Table of formation energy and mean nearest-neighbour distance for crystals of space group Immm

The table below lists the formation energy and mean nearest-neighbour distance of 9 crystals of space group Immm, all of which I calculated with MACE-MPA-0 in MACE 0.3.16.

| crystal | formation energy (eV/atom) | mean nearest-neighbour distance (Å) |
|---|---|---|
| Hf2SiSnO8 | −2.9056 | 1.920 |
| SrMg2O3 | −2.7949 | 2.146 |
| TiGe3O8 | −2.1172 | 1.907 |
| Lu2Sc3N5 | −1.9307 | 2.285 |
| KNa3Br2O | −1.5172 | 2.505 |
| ZrTiGe2Se8 | −0.5049 | 2.543 |
| CoW2B2 | −0.4782 | 2.102 |
| Ba3LaPb2 | −0.4393 | 3.546 |
| CuAgBi2 | 0.1525 | 2.778 |

A larger mean nearest-neighbour distance mostly goes with a higher formation energy in this table. The formation energy of Lu2Sc3N5 is lower than that of CoW2B2 (−1.9307 eV/atom against −0.4782 eV/atom), even though Lu2Sc3N5 has the larger mean nearest-neighbour distance (2.285 Å against 2.102 Å). Of the crystals listed, Ba3LaPb2 has the largest mean nearest-neighbour distance, 3.546 Å, and TiGe3O8 the smallest, 1.907 Å.